For 9 films that contain gold I calculated electron affinity, ionisation energy and minimum direct gap with PBEsol. The runs were done in Quantum ESPRESSO, and the results are in the table.

\begin{tabular}{lrrrrr}
\hline
crystal & crystal structure & film & electron affinity (eV) & ionisation energy (eV) & minimum direct gap (eV) \\
\hline
AgAuSe2(010) & – & 8 Å, Ag at the surface & 4.4 & 4.5 & 0.268 \\
AlAuS3(010) & Cc & 22.5 Å & 5.8 & 6.0 & 0.283 \\
YAuPb(110) & half-Heusler & 4.8 Å & 3.5 & 3.9 & 0.454 \\
AlAuO2(11-20) & R-3m & 5.8 Å & 4.0 & 4.8 & 0.755 \\
LiAuTe4(010) & P2/c & 4.4 Å & 4.2 & 5.0 & 1.020 \\
RbAuO2(100) & Cmcm & 11.8 Å & 2.8 & 3.7 & 1.251 \\
InAuSe2(11-20) & R3m & 4.3 Å & 3.8 & 5.6 & 1.775 \\
RbAuS(100) & Cmcm & 9.9 Å & 2.3 & 4.2 & 1.842 \\
YAuO2(10-10) & P6\_3/mmc & 6.1 Å & 2.8 & 5.6 & 2.798 \\
\hline
\end{tabular}

Of all entries, AlAuS3(010) has the largest electron affinity, at 5.8 eV. RbAuS(100) has the smallest, at 2.3 eV. Sorting by electron affinity roughly reverses the order by minimum direct gap, with a larger electron affinity usually meaning a smaller minimum direct gap. LiAuTe4(010) and YAuPb(110) do not fit the tendency. The electron affinity of LiAuTe4(010) is larger (4.2 eV against 3.5 eV), while its minimum direct gap is larger (1.020 eV against 0.454 eV).